# Computed mean nearest-neighbour distance and work function of films that contain tantalum

Here 8 films that contain tantalum are listed with mean nearest-neighbour distance and work function. These values were calculated in the unnamed code with r2SCAN.

```
crystal          crystal structure                     film  mean nearest-neighbour distance (Å)  work function (eV)
Ta8Pt(100)                  I4/mmm                    9.6 Å                                 2.77                 3.9
Ta8Pd(100)                  I4/mmm                    4.8 Å                                 2.71                 3.7
Ta5Nb3Pd(100)                    –  10 Å, Nb at the surface                                 2.71                 3.6
Ta3NbW5(100)                     –  10 Å, Ta at the surface                                 2.71                 4.2
TaCu4Ag2Sn(100)                  –   9 Å, Ta at the surface                                 2.62                 4.7
TaWSi2As2(010)                   –   8 Å, As at the surface                                 2.60                 4.8
TaAlCu2(110)                P4/mmm                   10.1 Å                                 2.54                 4.4
TaAsP(010)                    C2/m                    8.3 Å                                 2.44                 4.7
```

- The work function ranges from 3.6 eV for Ta5Nb3Pd(100) to 4.8 eV for TaWSi2As2(010).
- The work function and the mean nearest-neighbour distance tend to move in opposite directions in this table.
- The tendency fails for Ta8Pt(100) and Ta5Nb3Pd(100). The work function is 3.9 eV for Ta8Pt(100) and 3.6 eV for Ta5Nb3Pd(100). The mean nearest-neighbour distance is 2.77 Å for Ta8Pt(100) and 2.71 Å for Ta5Nb3Pd(100), so that of Ta8Pt(100) is larger.